## Comparing single layers by minimum direct gap and electron affinity

Using the unnamed code and r2SCAN+D3(BJ)-ATM, we calculated the minimum direct gap and electron affinity for 7 single layers, and the table shows the results.

```
crystal    minimum direct gap (eV)  electron affinity (eV)
LuYCl6                        5.64                     3.1
NaNbCl6                       2.62                     5.4
V2Pd3S8                       2.00                     5.2
WS2                           1.96                     4.0
ZrHfSn2S8                     1.88                     5.3
GeBiTe3                       1.72                     4.1
GeSbTe3                       1.41                     4.1
```

In this table, electron affinity and minimum direct gap show no clear connection. Of all the crystals here, NaNbCl6 has the largest electron affinity (5.4 eV) and LuYCl6 the smallest (3.1 eV).